Calculated mean nearest-neighbour distance, density and formation energy for crystals of space group Pm that contain germanium

For 18 crystals of space group Pm that contain germanium I calculated the mean nearest-neighbour distance, density and formation energy with r2SCAN in VASP 6.6.1. The results are in the table that follows.

| crystal | mean nearest-neighbour distance (Å) | density (g/cm³) | formation energy (eV/atom) |
|---|---|---|---|
| Ta3WSi2Ge2 | 2.5909 | 11.984 | -0.1015 |
| Tl2GeSnCl6 | 2.5871 | 4.469 | -1.1040 |
| W3MoSi7Ge | 2.5863 | 9.310 | -0.2805 |
| ZrSiGe4Sn2 | 2.5463 | 4.944 | 0.1742 |
| SiGeSn4As8 | 2.4963 | 4.831 | 0.1447 |
| PdPt3Si3Ge | 2.4331 | 11.467 | -0.6137 |
| NiPd3Pt2SiGe2 | 2.4196 | 12.044 | -0.5275 |
| NiPd3Si3Ge | 2.4000 | 7.692 | -0.4509 |
| Nb3Ni3Si2GeSn | 2.3913 | 7.466 | -0.3461 |
| CoPd3Si3Ge | 2.3737 | 7.788 | -0.4449 |
| Ni6Pd2SiGe7 | 2.3507 | 8.263 | -0.3203 |
| Co3NiSiGe | 2.3260 | 8.497 | -0.2371 |
| Co4SiGe3 | 2.3063 | 8.039 | -0.1548 |
| Mn2Cu4SiGeS8 | 2.2414 | 4.003 | -0.6694 |
| ZrSi3Ge2C2 | 2.0372 | 4.365 | 0.0630 |
| Si3GeSnC3 | 1.9815 | 4.614 | 0.2691 |
| MgSiGeSnN4 | 1.8563 | 4.902 | -0.5134 |
| GeC | 1.7984 | 5.607 | 0.7708 |

Formation energy and mean nearest-neighbour distance do not appear to be related in any obvious way here. No crystal in the table exceeds GeC in formation energy (0.7708 eV/atom), and none falls below Tl2GeSnCl6 (-1.1040 eV/atom).